The table below gives calculated effective hole masses for 6 crystals of space group Pmmm, obtained with PBEsol as implemented in VASP. Structures were taken as relaxed with PBE prior to the calculations reported here. Unlike the other columns, the mean atomic mass comes straight from the composition and involves no calculation of the crystal.

\begin{tabular}{lrr}
\hline
crystal & mean atomic mass (u) & hole mass (mₑ) \\
\hline
ZrHfGe2O8 & 45.2 & 2.1 \\
Cs2SnPbI3Cl3 & 107.9 & 0.1 \\
Cs2SnPbI5Cl & 126.2 & 0.1 \\
BaSrHfTiO6 & 54.7 & 1.2 \\
Cs2SnPbICl5 & 89.6 & 0.1 \\
CsCdIF2 & 82.0 & 0.7 \\
\hline
\end{tabular}

In most cases, the entries with a higher mean atomic mass are those with a smaller effective hole mass. Averaged over the 3 entries that contain lead, the effective hole mass is 0.1 mₑ, compared with 1.3 mₑ for the rest.